# Elastic constant C11, elastic constant C13 and formation energy for a set of crystals that contain niobium

The following table gives elastic constant C11, elastic constant C13 and formation energy for each of 7 crystals that contain niobium, as calculated at the r2SCAN level in VASP 6.6.1.

| crystal | structure | C11 (GPa) | C13 (GPa) | formation energy (eV/atom) |
|---|---|---|---|---|
| NbRh | P4/mmm | 386.32 | 179.1 | −0.46 |
| NbSi2 | P6_422 | 369.58 | 82.2 | −0.53 |
| NbAl5Ni2 | I4/mmm | 277.49 | 100.5 | −0.57 |
| TaNbSi2 | P4/mmm | 257.11 | 50.8 | −0.14 |
| Ta2NbGe3 | P-3m1 | 253.40 | 132.3 | 0.00 |
| KNbS3 | R3m | 88.03 | 27.1 | −1.18 |
| NbCu3Te4 | I-42m | 71.55 | 50.1 | −0.16 |

When the crystals are compared pairwise, the one with the higher elastic constant C13 mostly has the higher elastic constant C11 too. Against this trend, Ta2NbGe3 has a higher elastic constant C13 than NbSi2 (132.3 GPa versus 82.2 GPa), and still the elastic constant C11 of Ta2NbGe3 is lower: 253.40 GPa against 369.58 GPa. Although TaNbSi2 and NbCu3Te4 are very close in elastic constant C13, at 50.8 GPa and 50.1 GPa, their values of the elastic constant C11, 257.11 GPa and 71.55 GPa, are clearly apart. The elastic constant C11 ranges from 71.55 GPa for NbCu3Te4 to 386.32 GPa for NbRh.